The table lists the gap between filled and empty levels, maximum shift of a host atom and defect formation energy of 18 oxygen interstitials, as calculated at the PBE level with VASP.

```
crystal      crystal structure                                                                      defect  gap between filled and empty levels (eV)  max. shift of a host atom (Å)  defect formation energy (eV)
Sn3N4                   P6_3/m                                            O interstitial, cell of 29 atoms                                      0.14                          0.583                           0.3
MgZnO2                   P-4m2                                            O interstitial, cell of 33 atoms                                      1.86                          0.775                           1.4
LuNiSb            half-Heusler                                            O interstitial, cell of 25 atoms                                      0.19                          0.480                          −1.3
KLiTe                   P4/nmm     O interstitial, −1% biaxial strain in the (001) plane, cell of 25 atoms                                      1.86                          0.372                          −1.2
SiGeO4                    Cmmm                                            O interstitial, cell of 25 atoms                                      2.67                          0.691                           3.9
Ga2O3                     C2/m                                            O interstitial, cell of 31 atoms                                      1.74                          0.488                           5.3
Hg2SeS                    P3m1                                            O interstitial, cell of 37 atoms                                      0.00                          0.681                          −0.2
Al3Ga2InAs6                 Cm                                            O interstitial, cell of 25 atoms                                      0.71                          0.473                          −1.6
GaAl3N4                   R-3m                                            O interstitial, cell of 33 atoms                                      2.94                          0.699                           1.8
Cu2ZnSnSe4               I-42m                                            O interstitial, cell of 33 atoms                                      0.00                          0.471                          −0.1
Ge                    P6_3/mmc  O interstitial, +1.5% biaxial strain in the (0001) plane, cell of 37 atoms                                      0.00                          0.425                          −1.3
Sc3In2N5                  C2/m                                            O interstitial, cell of 31 atoms                                      1.55                          0.571                           0.8
GaAl3As4                    Pm                                            O interstitial, cell of 33 atoms                                      1.11                          0.544                          −1.6
TiO2                      Pnma                                            O interstitial, cell of 25 atoms                                      2.31                          0.656                           5.6
Si2GeSnO8                   C2                                            O interstitial, cell of 25 atoms                                      2.49                          0.698                           1.7
GeSe2                    I-42d                                            O interstitial, cell of 25 atoms                                      1.48                          0.660                          −0.7
Na3Sb                 P6_3/mmc                                            O interstitial, cell of 25 atoms                                      0.41                          1.122                          −2.1
ScGaN2                    R-3m                                            O interstitial, cell of 29 atoms                                      1.73                          0.572                           0.8
```

The defect formation energy ranges from −2.1 eV for the O interstitial in Na3Sb to 5.6 eV for the O interstitial in TiO2. A higher defect formation energy is, in most cases, accompanied by a larger gap between filled and empty levels. A departure from this tendency is seen for the O interstitial in Cu2ZnSnSe4 and the O interstitial in GaAl3As4. Although the defect formation energy of the O interstitial in Cu2ZnSnSe4 (−0.1 eV) is higher than that of the O interstitial in GaAl3As4 (−1.6 eV), its gap between filled and empty levels is smaller, at 0.00 eV against 1.11 eV. For the O interstitial in Hg2SeS relative to the O interstitial in Al3Ga2InAs6, too, the tendency is not observed. With −0.2 eV against −1.6 eV, the defect formation energy of the O interstitial in Hg2SeS is higher, whereas its gap between filled and empty levels of 0.00 eV is smaller than the value of 0.71 eV found for the O interstitial in Al3Ga2InAs6.

The energies given are for neutral defects, with atoms taken from or given to the pure elements.